For 10 point defects in crystals that contain zirconium, I calculated distance to the site's neighbours, density of states near the Fermi level and change in volume per atom with HSE06 in the unnamed code, and the table collects them.

| crystal | crystal structure | defect | mean distance to neighbours (Å) | DOS within 0.4 eV of the Fermi level (states/eV per atom) | change in volume (%) |
|---|---|---|---|---|---|
| ZrB2 | P6/mmm | P-doped, cell of 24 atoms | 1.9521 | 0.17 | 2.6 |
| Zr5C3N2 | R-3m | Nb-doped, cell of 30 atoms | 2.2695 | 0.21 | -1.0 |
| Zr5Ga2C3 | R-3m | Hf-doped, cell of 30 atoms | 2.3663 | 0.24 | -0.2 |
| ZrTe | WC type | Ta-doped, cell of 36 atoms | 2.8583 | 0.25 | -0.7 |
| ZrAl2Ga | I4/mmm | Zn-doped, cell of 36 atoms | 2.9226 | 0.27 | 0.1 |
| ZrHf2C2 | R-3m | Nb-doped, cell of 35 atoms | 2.3219 | 0.38 | -1.0 |
| Zr5Te4 | I4/m | 10% Ta | 3.0880 | 0.43 | -1.6 |
| ZrAg5 | P4/mmm | Cu-doped, cell of 24 atoms | 2.9375 | 0.45 | -1.1 |
| Zr5Ge3 | P6_3/mcm | 10% Ta | 3.2144 | 0.45 | -1.8 |
| ZrPdAs | P-62m | Hf-doped, cell of 27 atoms | 2.9271 | 0.49 | -0.1 |

The highest density of states near the Fermi level in the table belongs to Hf-doped ZrPdAs at 0.49 states/eV per atom, and the lowest to P-doped ZrB2 at 0.17 states/eV per atom. Crystals with a larger distance to the site's neighbours mostly have a higher density of states near the Fermi level as well, though not in every case.

Ta-doped ZrTe goes against this: its distance to the site's neighbours is larger than that of Nb-doped ZrHf2C2 (2.8583 Å against 2.3219 Å), yet its density of states near the Fermi level is lower, 0.25 states/eV per atom against 0.38 states/eV per atom. Between Zn-doped ZrAl2Ga and Hf-doped ZrPdAs there is little difference in distance to the site's neighbours (2.9226 Å vs. 2.9271 Å), but a clear one in density of states near the Fermi level (0.27 states/eV per atom vs. 0.49 states/eV per atom).